## Crystals of two elements: calculated Fermi velocity, volume per atom and density of states near the Fermi level

The following table reports the Fermi velocity, volume per atom and density of states near the Fermi level of 9 crystals of two elements. All values were computed at the WC level with SIESTA.

| crystal | structure | mean Fermi velocity (×10⁵ m/s) | volume per atom (Å³) | DOS within 0.2 eV of the Fermi level (states/eV per atom) |
|---|---|---|---|---|
| Ni3Au | Cu3Au type | 2.16 | 12.120 | 1.7 |
| Ta3Ag | Cu3Au type | 3.74 | 17.461 | 1.2 |
| ZrRh | CsCl type | 5.57 | 17.403 | 0.9 |
| VN | rock salt | 4.44 | 8.580 | 0.8 |
| ZnNi | R-3m | 4.30 | 11.611 | 0.7 |
| NiTe | NiAs type | 4.65 | 18.231 | 0.6 |
| ScS | rock salt | 7.58 | 17.095 | 0.5 |
| LuB2 | P6/mmm | 6.94 | 10.905 | 0.3 |
| LiAl | Fd-3m | 5.59 | 16.013 | 0.2 |

In general, a higher Fermi velocity is accompanied by a lower density of states near the Fermi level. One departure from the trend involves ZrRh and ZnNi: ZrRh has the higher Fermi velocity of the two (5.57 ×10⁵ m/s versus 4.30 ×10⁵ m/s) but the higher density of states near the Fermi level (0.9 states/eV per atom versus 0.7 states/eV per atom). Comparable values of the Fermi velocity (5.57 ×10⁵ m/s for ZrRh, 5.59 ×10⁵ m/s for LiAl) are accompanied by distinctly different values of the density of states near the Fermi level (0.9 states/eV per atom and 0.2 states/eV per atom).